## Comparing crystals that contain sulfur by band gap, mean nearest-neighbour distance and effective electron mass

Here the calculated band gap, mean nearest-neighbour distance and effective electron mass are shown for 9 crystals that contain sulfur. The values come from rev-vdW-DF2 calculations carried out in VASP.

<table>
<tr><th>crystal</th><th>structure</th><th>band gap (eV)</th><th>mean nearest-neighbour distance (Å)</th><th>electron mass (mₑ)</th></tr>
<tr><td>H2SO4</td><td>P2_12_12_1</td><td>6.0</td><td>1.207</td><td>0.6</td></tr>
<tr><td>HS</td><td>P4_12_12</td><td>3.3</td><td>1.369</td><td>1.5</td></tr>
<tr><td>AsS</td><td>P2_1/c</td><td>1.3</td><td>2.276</td><td>0.7</td></tr>
<tr><td>BiSbS4</td><td>Cm</td><td>0.9</td><td>2.420</td><td>0.4</td></tr>
<tr><td>Ge4Se3S</td><td>Cm</td><td>0.7</td><td>2.523</td><td>0.2</td></tr>
<tr><td>Mo4Te4Se3S</td><td>Cm</td><td>0.5</td><td>2.572</td><td>0.6</td></tr>
<tr><td>ZrSn3Se4S4</td><td>P-3m1</td><td>0.5</td><td>2.653</td><td>0.4</td></tr>
<tr><td>Bi6Te3Se4S2</td><td>C2/m</td><td>0.7</td><td>2.896</td><td>0.1</td></tr>
<tr><td>La2Te2S</td><td>R-3m</td><td>0.9</td><td>3.096</td><td>0.5</td></tr>
</table>

As a general tendency, the band gap and the mean nearest-neighbour distance move in opposite directions: crystals whose band gap is larger usually have a smaller mean nearest-neighbour distance. Mo4Te4Se3S and La2Te2S are one counterexample. The band gap of La2Te2S (0.9 eV) is larger than that of Mo4Te4Se3S (0.5 eV), but the mean nearest-neighbour distance of La2Te2S (3.096 Å) is larger than that of Mo4Te4Se3S (2.572 Å). If only the 4 crystals that contain selenium are considered, the mean band gap is 0.6 eV. The remaining crystals give a mean of 2.5 eV.